**Calculated surface energy, mean nearest-neighbour distance, density of states near the Fermi level and work function of films that contain aluminium**

Calculations with PBEsol in the unnamed code were performed for 9 films that contain aluminium, and the resulting surface energy, mean nearest-neighbour distance, density of states near the Fermi level and work function are collected in the table below.

<table>
<tr><th>crystal</th><th>crystal structure</th><th>film</th><th>surface energy (J/m²)</th><th>mean nearest-neighbour distance (Å)</th><th>DOS within 0.2 eV of the Fermi level (states/eV per atom)</th><th>work function (eV)</th></tr>
<tr><td>AlAu2(001)</td><td>I4/mmm</td><td>17.5 Å</td><td>1.48</td><td>2.716</td><td>0.252</td><td>5.0</td></tr>
<tr><td>Al2Au(111)</td><td>antifluorite</td><td>10.4 Å</td><td>1.24</td><td>2.566</td><td>0.524</td><td>4.2</td></tr>
<tr><td>Al2CoAg(110)</td><td>P4/mmm</td><td>4.0 Å</td><td>1.69</td><td>2.504</td><td>0.681</td><td>4.6</td></tr>
<tr><td>Al3Pt2(10-10)</td><td>P-3m1</td><td>3.6 Å</td><td>2.13</td><td>2.461</td><td>0.537</td><td>4.6</td></tr>
<tr><td>AlNi(110)</td><td>CsCl type</td><td>16.2 Å</td><td>1.81</td><td>2.452</td><td>0.485</td><td>4.8</td></tr>
<tr><td>AlCu(100)</td><td>C2/m</td><td>13.7 Å</td><td>1.57</td><td>2.448</td><td>0.269</td><td>4.0</td></tr>
<tr><td>Al2CoCu(110)</td><td>P4/mmm</td><td>8.1 Å</td><td>1.78</td><td>2.438</td><td>0.489</td><td>4.8</td></tr>
<tr><td>CrAl(100)</td><td>P4/nmm</td><td>11.9 Å</td><td>2.71</td><td>2.434</td><td>0.689</td><td>4.3</td></tr>
<tr><td>V2AlFe3(110)</td><td>P4/mmm</td><td>8.0 Å</td><td>2.72</td><td>2.347</td><td>0.804</td><td>4.8</td></tr>
</table>

- Crystals with a higher surface energy mostly have a smaller mean nearest-neighbour distance.
- An exception is found in Al3Pt2(10-10) and AlCu(100): Al3Pt2(10-10) has the higher surface energy of the two (2.13 J/m² against 1.57 J/m²), yet its mean nearest-neighbour distance is larger than that of AlCu(100) (2.461 Å against 2.448 Å).
- The mean nearest-neighbour distance ranges from 2.347 Å for V2AlFe3(110) to 2.716 Å for AlAu2(001).